## Calculated mean nearest-neighbour distance and Young's modulus of crystals of space group Pm-3m

Each of the 12 crystals of space group Pm-3m below appears with its mean nearest-neighbour distance and Young's modulus, computed with PBEsol in GPAW.

```
crystal   mean nearest-neighbour distance (Å)  Young's modulus (GPa)
Cs3AgCl4                               3.3094                     19
Na3LiH4                                2.3142                     55
Sr3BiP                                 3.0872                     56
Pb4SeS3                                2.9765                     79
SnPb3S4                                2.9309                     82
Cd3SnS4                                2.7327                     92
Sr3ZnO4                                2.4886                    150
HfIn3N4                                2.3267                    188
Ca3ZnO4                                2.3326                    197
Sc3HfN4                                2.2339                    443
Hf4C3N                                 2.2952                    485
Ti3VC4                                 2.1269                    486
```

Among these crystals, the largest mean nearest-neighbour distance belongs to Cs3AgCl4, at 3.3094 Å, and the smallest to Ti3VC4, at 2.1269 Å. Where the mean nearest-neighbour distance is larger, the Young's modulus is in most cases lower. Compared with Na3LiH4, Cd3SnS4 has the larger mean nearest-neighbour distance (2.7327 Å against 2.3142 Å), but its Young's modulus, 92 GPa, is higher than the 55 GPa of Na3LiH4. Na3LiH4 and Hf4C3N have nearly the same mean nearest-neighbour distance (2.3142 Å and 2.2952 Å) but clearly different values of Young's modulus (55 GPa and 485 GPa).